**Band gap and ionisation energy for sheets that contain antimony: calculated values**

For 8 sheets that contain antimony, we calculated band gap and ionisation energy with LDA as implemented in CP2K 2026.2, and the results are collected below.

| crystal | form | band gap (eV) | ionisation energy (eV) |
|---|---|---|---|
| In2Sb2Te3Se3 | single layer | 0.2 | 5.2 |
| Bi3SbTeSe5 | single layer | 0.7 | 5.8 |
| Sb4Se5S | single layer | 0.8 | 5.3 |
| B2SbN | single layer | 0.2 | 4.7 |
| BiSbBr6 | single layer | 2.6 | 7.0 |
| BiSbTeSe2 | parallel, Se over Se | 0.6 | 5.4 |
| SbP | single layer | 0.3 | 4.3 |
| Bi2Sb2Se3S3 | single layer | 0.5 | 5.8 |

Of all entries, BiSbBr6 has the highest ionisation energy, at 7.0 eV, and SbP the lowest, at 4.3 eV. On the whole, the band gap follows the ionisation energy: a crystal with a higher ionisation energy usually has a larger band gap. The tendency does not hold for Bi2Sb2Se3S3 and Sb4Se5S. The ionisation energy is 5.8 eV for Bi2Sb2Se3S3 and 5.3 eV for Sb4Se5S, while the band gap is 0.5 eV and 0.8 eV respectively, so the band gap of Bi2Sb2Se3S3 is smaller. Averaged over the 4 crystals that contain bismuth, the ionisation energy is 6.0 eV, compared with 4.9 eV for the rest.